The values below are calculated, not measured. They give the band gap, effective electron mass and effective hole mass of 15 crystals of four elements, from PBEsol runs in VASP.

```json
[
  {"crystal": "ZrHfTi2O8", "structure": "I-4m2", "band gap (eV)": 3.489, "electron mass (mₑ)": 1.26, "hole mass (mₑ)": 3.40},
  {"crystal": "La2AlGaO6", "structure": "P4/mbm", "band gap (eV)": 3.466, "electron mass (mₑ)": 0.59, "hole mass (mₑ)": 1.45},
  {"crystal": "Cu2GePbS4", "structure": "I-4", "band gap (eV)": 0.494, "electron mass (mₑ)": 0.44, "hole mass (mₑ)": 0.82},
  {"crystal": "Li4Nb4SO7", "structure": "Cm", "band gap (eV)": 1.348, "electron mass (mₑ)": 2.05, "hole mass (mₑ)": 0.69},
  {"crystal": "Sc5GaInN7", "structure": "Cm", "band gap (eV)": 0.682, "electron mass (mₑ)": 0.40, "hole mass (mₑ)": 0.63},
  {"crystal": "MgAg2SiS4", "structure": "P1", "band gap (eV)": 1.262, "electron mass (mₑ)": 0.22, "hole mass (mₑ)": 0.61},
  {"crystal": "YGa4InN6", "structure": "P3m1", "band gap (eV)": 0.756, "electron mass (mₑ)": 0.14, "hole mass (mₑ)": 0.60},
  {"crystal": "Mg2Cd2Te3S", "structure": "Pmm2", "band gap (eV)": 1.056, "electron mass (mₑ)": 0.13, "hole mass (mₑ)": 0.54},
  {"crystal": "LiGaSeS", "structure": "P2/m", "band gap (eV)": 0.800, "electron mass (mₑ)": 0.51, "hole mass (mₑ)": 0.42},
  {"crystal": "CsKPtC2", "structure": "P2/m", "band gap (eV)": 0.657, "electron mass (mₑ)": 0.24, "hole mass (mₑ)": 0.38},
  {"crystal": "Ga4TeSe2S3", "structure": "P1", "band gap (eV)": 0.939, "electron mass (mₑ)": 0.17, "hole mass (mₑ)": 0.36},
  {"crystal": "Al2Ga3As2P3", "structure": "R3m", "band gap (eV)": 1.126, "electron mass (mₑ)": 0.35, "hole mass (mₑ)": 0.23},
  {"crystal": "AlGa7As5P3", "structure": "Cm", "band gap (eV)": 0.909, "electron mass (mₑ)": 0.08, "hole mass (mₑ)": 0.15},
  {"crystal": "Ga3InSbP3", "structure": "Cm", "band gap (eV)": 0.396, "electron mass (mₑ)": 0.07, "hole mass (mₑ)": 0.12},
  {"crystal": "GaInAsP", "structure": "I2_12_12_1", "band gap (eV)": 0.376, "electron mass (mₑ)": 0.03, "hole mass (mₑ)": 0.08}
]
```

Li4Nb4SO7 has the largest effective electron mass in the table, 2.05 mₑ. GaInAsP has the smallest, 0.03 mₑ. The effective electron mass and the effective hole mass tend to rise together. A larger effective electron mass usually comes with a larger effective hole mass. Among the departures from this tendency is Al2Ga3As2P3. Its effective electron mass of 0.35 mₑ exceeds the 0.14 mₑ of YGa4InN6, whereas its effective hole mass (0.23 mₑ) is smaller than the 0.60 mₑ found for YGa4InN6.